Runs in GPAW with PBE0@PBE gave the ionisation energy, electron affinity and minimum direct gap of the 11 films that contain caesium listed in the table. Geometry: relaxed with r2SCAN prior to the calculations recorded here.

```
crystal         crystal structure    film  ionisation energy (eV)  electron affinity (eV)  minimum direct gap (eV)
CsClO4(001)                 F-43m  12.1 Å                     8.7                   0.676                      8.1
Cs3AlF6(110)                Fm-3m   9.8 Å                     8.8                   1.181                      7.6
CsCaBr3(10-10)           P6_3/mmc   6.7 Å                     7.4                   0.731                      6.6
CsCSN(100)                   Pnma  11.9 Å                     6.6                   0.777                      5.9
CsBaI3(010)                  Pnma   5.2 Å                     7.5                   1.732                      5.8
Cs2PtF6(110)                Fm-3m  12.7 Å                     8.5                   3.106                      5.4
CsCdBr3(10-10)           P6_3/mmc  13.2 Å                     7.0                   2.017                      4.9
Cs2TeCl6(111)               Fm-3m  18.1 Å                     6.9                   2.703                      4.3
Cs2SnBr6(111)               Fm-3m  18.7 Å                     7.5                   4.141                      3.4
Cs2O(11-20)                  R-3m   6.2 Å                     3.8                   1.049                      2.8
Cs2TeI6(111)                Fm-3m  20.1 Å                     6.5                   3.817                      2.8
```

The electron affinity was largest for Cs2SnBr6(111) (4.141 eV) and smallest for CsClO4(001) (0.676 eV). Crystals with a larger electron affinity mostly had a smaller minimum direct gap. Cs2PtF6(110) and Cs2O(11-20) were one exception. Although Cs2PtF6(110) had the larger electron affinity (3.106 eV, against 1.049 eV for Cs2O(11-20)), its minimum direct gap of 5.4 eV was larger than the 2.8 eV of Cs2O(11-20).